Mean nearest-neighbour distance and density of crystals of space group P-6m2

For 16 crystals of space group P-6m2, the mean nearest-neighbour distance and density listed here come from calculations with vdW-DF-cx, carried out in VASP. One column stands apart: the mean atomic mass is read off the formula, not obtained from the calculations.

| crystal | mean atomic mass (u) | mean nearest-neighbour distance (Å) | density (g/cm³) |
|---|---|---|---|
| BN | 12.41 | 1.451 | 2.4 |
| ZnSiN2 | 30.37 | 1.813 | 4.4 |
| ZnGeN2 | 41.51 | 1.874 | 5.4 |
| ZnSnN2 | 53.03 | 1.991 | 6.0 |
| TaVN2 | 64.98 | 2.119 | 11.2 |
| TaNbN2 | 75.47 | 2.220 | 11.7 |
| Zr2HfNbN4 | 63.73 | 2.236 | 9.3 |
| MoSeS | 68.99 | 2.466 | 6.1 |
| WSeS | 98.29 | 2.474 | 8.6 |
| NbWSe2S2 | 83.13 | 2.502 | 7.1 |
| TaMoSe4 | 98.80 | 2.563 | 7.9 |
| NbWSe4 | 98.77 | 2.566 | 7.9 |
| TiTaSe4 | 90.78 | 2.579 | 7.2 |
| Pd2BiAs | 124.19 | 2.687 | 10.4 |
| Pd2BiSb | 135.90 | 2.775 | 10.6 |
| In2AuSn | 136.33 | 2.939 | 9.5 |

At one end of the range stands In2AuSn, whose mean nearest-neighbour distance of 2.939 Å is the largest here. At the other end is BN, with 1.451 Å. As a rule, crystals with a higher mean atomic mass here also have a larger mean nearest-neighbour distance, though the pattern is not without exceptions. The comparison between TaMoSe4 and TiTaSe4 breaks the pattern. The mean atomic mass is 98.80 u for TaMoSe4 and 90.78 u for TiTaSe4, but the mean nearest-neighbour distance of TaMoSe4, 2.563 Å, is smaller than the 2.579 Å found for TiTaSe4. When only one element changes, down a group of the periodic table, the mean nearest-neighbour distance rises each time: ZnSiN2 1.813 Å, ZnGeN2 1.874 Å, ZnSnN2 1.991 Å.